This entry collects volume per atom and density for 19 crystals of space group P3m1 that contain germanium. The values come from PET-OMat-S calculations carried out in UPET. Mean atomic masses are taken from the chemical formula rather than from the calculations.

\begin{tabular}{lrrr}
\hline
crystal & mean atomic mass (u) & volume per atom (Å³) & density (g/cm³) \\
\hline
MgAl2GeC & 33 & 15.666 & 3.5 \\
Si2Ge2SnC & 55 & 20.004 & 4.6 \\
Si3Ge5Sn3C & 68 & 23.495 & 4.8 \\
SiGe3 & 61 & 22.881 & 4.5 \\
Ge4SnPb & 103 & 29.177 & 5.8 \\
SiGe6Sn5 & 88 & 28.699 & 5.1 \\
NiPdGe & 79 & 14.070 & 9.4 \\
TaSiGe2 & 89 & 22.815 & 6.4 \\
Zr4Ge3Sn & 88 & 22.268 & 6.5 \\
SiGeSn2 & 85 & 28.984 & 4.8 \\
Ge5Sn3 & 90 & 28.541 & 5.2 \\
GeC5 & 22 & 7.728 & 4.8 \\
SiGe2Sn & 73 & 25.830 & 4.7 \\
Co7SiGe & 57 & 11.124 & 8.5 \\
Ge2SnPb3C2 & 114 & 25.273 & 7.5 \\
Ru3SiGe4 & 78 & 18.117 & 7.1 \\
SiGePbC & 80 & 20.508 & 6.5 \\
Si6Ge5C & 45 & 19.916 & 3.8 \\
GeSn3 & 107 & 33.443 & 5.3 \\
\hline
\end{tabular}

As a rule, though not always, a larger volume per atom comes with a higher mean atomic mass. Compare SiGe2Sn and Zr4Ge3Sn: the volume per atom is larger for SiGe2Sn (25.830 Å³ as opposed to 22.268 Å³), yet the mean atomic mass of SiGe2Sn is lower, at 73 u against 88 u. Si2Ge2SnC and NiPdGe also run against the trend: Si2Ge2SnC has the larger volume per atom (20.004 Å³ against 14.070 Å³), yet its mean atomic mass of 55 u is lower than that of NiPdGe (79 u). Of the crystals listed, GeSn3 has the largest volume per atom (33.443 Å³) and GeC5 the smallest (7.728 Å³). Averaged over the 10 crystals that contain tin, the volume per atom is 26.571 Å³, compared with 16.981 Å³ for the others.